Surface energy, ionisation energy, mean nearest-neighbour distance and minimum direct gap of films that contain magnesium

Each row of the table is one of 10 films that contain magnesium, and the columns give the surface energy, ionisation energy, mean nearest-neighbour distance and minimum direct gap. These values were obtained by calculation with r2SCAN in the unnamed plane-wave code.

```json
[
  {"crystal": "MgZn2O3(110)", "crystal structure": "Cmc2_1", "film": "9.7 Å", "surface energy (J/m²)": 1.30, "ionisation energy (eV)": 5.80, "mean nearest-neighbour distance (Å)": 1.91, "minimum direct gap (eV)": 2.39},
  {"crystal": "Mg3Zn2CdO6(10-10)", "crystal structure": "P31m", "film": "14.9 Å", "surface energy (J/m²)": 1.29, "ionisation energy (eV)": 6.01, "mean nearest-neighbour distance (Å)": 1.96, "minimum direct gap (eV)": 2.08},
  {"crystal": "MgS2(11-20)", "crystal structure": "R-3m", "film": "10.0 Å", "surface energy (J/m²)": 0.68, "ionisation energy (eV)": 5.19, "mean nearest-neighbour distance (Å)": 2.23, "minimum direct gap (eV)": 1.58},
  {"crystal": "MgCdS2(11-20)", "crystal structure": "P3m1", "film": "6.1 Å", "surface energy (J/m²)": 0.56, "ionisation energy (eV)": 6.43, "mean nearest-neighbour distance (Å)": 2.42, "minimum direct gap (eV)": 3.05},
  {"crystal": "Mg2Cd3Te3Se2(010)", "crystal structure": "Cm", "film": "4.5 Å", "surface energy (J/m²)": 0.30, "ionisation energy (eV)": 6.01, "mean nearest-neighbour distance (Å)": 2.60, "minimum direct gap (eV)": 2.80},
  {"crystal": "MgZn2Te3(100)", "crystal structure": "Imm2", "film": "6.5 Å", "surface energy (J/m²)": 0.35, "ionisation energy (eV)": 5.61, "mean nearest-neighbour distance (Å)": 2.63, "minimum direct gap (eV)": 2.49},
  {"crystal": "MgZnTe2(110)", "crystal structure": "I-42d", "film": "6.7 Å", "surface energy (J/m²)": 0.37, "ionisation energy (eV)": 5.73, "mean nearest-neighbour distance (Å)": 2.63, "minimum direct gap (eV)": 2.49},
  {"crystal": "MgCd4Te4S(010)", "crystal structure": "Cm", "film": "6.9 Å", "surface energy (J/m²)": 0.33, "ionisation energy (eV)": 5.71, "mean nearest-neighbour distance (Å)": 2.67, "minimum direct gap (eV)": 2.13},
  {"crystal": "MgCdTe2(11-20)", "crystal structure": "P3m1", "film": "4.6 Å", "surface energy (J/m²)": 0.27, "ionisation energy (eV)": 6.06, "mean nearest-neighbour distance (Å)": 2.74, "minimum direct gap (eV)": 3.07},
  {"crystal": "Mg2CdHgTe4(11-20)", "crystal structure": "P3m1", "film": "9.2 Å", "surface energy (J/m²)": 0.26, "ionisation energy (eV)": 5.69, "mean nearest-neighbour distance (Å)": 2.76, "minimum direct gap (eV)": 1.99}
]
```

Sort the rows by ionisation energy and the minimum direct gap mostly climbs along with it, so a higher ionisation energy usually means a larger minimum direct gap. The trend breaks for Mg3Zn2CdO6(10-10) and MgZn2Te3(100): Mg3Zn2CdO6(10-10) has a higher ionisation energy (6.01 eV, against 5.61 eV for MgZn2Te3(100)), but the minimum direct gap of Mg3Zn2CdO6(10-10) is smaller, at 2.08 eV against 2.49 eV.